For 14 films with (100) faces, the table gives band gap, electron affinity and mean nearest-neighbour distance. The values come from PBEsol calculations that I run in the unnamed plane-wave code.

```
crystal,crystal structure,film,band gap (eV),electron affinity (eV),mean nearest-neighbour distance (Å)
SiO2(100),P4_12_12,10.1 Å,2.36,4.720,1.5809
CdSO4(100),Pmn2_1,16.3 Å,2.97,4.679,1.6094
SiC(100),C2/m,14.9 Å,0.30,3.801,1.7225
ZrTiO4(100),Pmn2_1,7.8 Å,3.86,3.507,1.8495
Li2VAlO4(100),Pmmn,8.1 Å,0.17,2.373,1.8531
MgGeN2(100),Pna2_1,13.8 Å,1.44,3.460,1.8766
Li2MgZrO4(100),I-4m2,6.3 Å,2.92,2.226,2.0433
Ca2SnO4(100),Pbam,14.3 Å,1.85,3.785,2.1309
CsRbO2(100),Imm2,6.3 Å,0.68,1.266,2.1546
Sr2ZnCu2S2O2(100),I4/mmm,7.9 Å,0.82,3.360,2.2207
Bi2SO2(100),Pnnm,7.6 Å,1.63,3.340,2.2810
InTlS2(100),I4/mcm,3.9 Å,1.49,4.154,2.6594
Cd4HgTe5(100),I-4,5.1 Å,1.61,3.702,2.7044
GeSn4Te5(100),I4,9.8 Å,0.53,3.832,2.8945
```

CsRbO2(100) has the smallest electron affinity, 1.266 eV, and SiO2(100) the largest, 4.720 eV. The electron affinity tells you little about the band gap here. The two show no clear link in this table. The electron affinity hardly separates SiC(100) (3.801 eV) from Ca2SnO4(100) (3.785 eV), while the band gap does: 0.30 eV for SiC(100), 1.85 eV for Ca2SnO4(100).